For 8 point defects in crystals that contain nitrogen, the maximum atomic spin moment and gap between filled and empty levels were calculated with LDA using CP2K and are given below. Prior to these calculations, the structures were relaxed with PBEsol.

| crystal | crystal structure | defect | max. spin moment of an atom (μB) | gap between filled and empty levels (eV) |
|---|---|---|---|---|
| B3PN2 | Cm | O-doped, cell of 36 atoms | 0.70 | 0.273 |
| YScGa4N6 | Cm | 25% Zn | 0.30 | 0.000 |
| Ge3N4 | I-43d | Ga-doped, cell of 28 atoms | 0.10 | 0.000 |
| ScGaInN3 | Imm2 | Sc vacancy, −2.4% biaxial strain in the (001) plane, cell of 29 atoms | 0.75 | 0.213 |
| YAl2N3 | Cmc2_1 | 25% Zn | 0.26 | 0.000 |
| ScAlGa2N4 | P-42m | 25% C | 0.64 | 0.178 |
| V3Al3N8 | Pm | N vacancy (site 8 of 8), cell of 27 atoms | 0.50 | 0.000 |
| BN | – | Sn-doped, sheet, cell of 32 atoms | 0.53 | 0.522 |

In most cases, the maximum atomic spin moment is larger where the gap between filled and empty levels is larger. The tendency is not followed by Sn-doped BN and the Sc vacancy in ScGaInN3. Although the gap between filled and empty levels of Sn-doped BN is larger (0.522 eV against 0.213 eV), its maximum atomic spin moment is smaller than that of the Sc vacancy in ScGaInN3 (0.53 μB against 0.75 μB).